Here are 11 crystals of three elements, and for each one we've got the Debye temperature and minimum optical phonon frequency, computed with optB88-vdW using CP2K 2026.2.

```
crystal                elastic Debye temperature (K)  min. optical phonon at Γ (cm⁻¹)
Al4As3P (P-43m)                               424.09                           103.96
CsLaTe2 (R-3m)                                165.47                            54.73
Si2Ge3Sn (Imm2)                               359.69                            63.42
AuSnAs (C2)                                   187.99                            46.01
YGaN2 (P-4m2)                                 344.60                           155.48
CdPbAs2 (I-42d)                               173.93                            30.84
LiTaTe2 (P6_3/mmc)                            243.51                            33.42
Pt2NCl (P-4m2)                                230.18                            99.72
TiPdGe (half-Heusler)                         328.99                           196.27
Cd4Te3S (Pm-3m)                               209.07                           -79.42
Al2PN (P3m1)                                  649.76                           153.46
```

There's a general trend here: the higher the Debye temperature, the higher the minimum optical phonon frequency, more or less. It doesn't hold for Al4As3P compared with TiPdGe. Its Debye temperature is higher (424.09 K against 328.99 K), yet its minimum optical phonon frequency, at 103.96 cm⁻¹, is lower than that of TiPdGe, at 196.27 cm⁻¹.

Cd4Te3S and CsLaTe2 don't follow it either: Cd4Te3S has the higher Debye temperature, 209.07 K to 165.47 K for CsLaTe2, but a minimum optical phonon frequency of -79.42 cm⁻¹, which is lower than the 54.73 cm⁻¹ of CsLaTe2. The range of minimum optical phonon frequency runs from -79.42 cm⁻¹ for Cd4Te3S up to 196.27 cm⁻¹ for TiPdGe.

Any phonon frequency listed below zero is really an imaginary frequency. When that shows up, we read it as the structure not being stable in this form.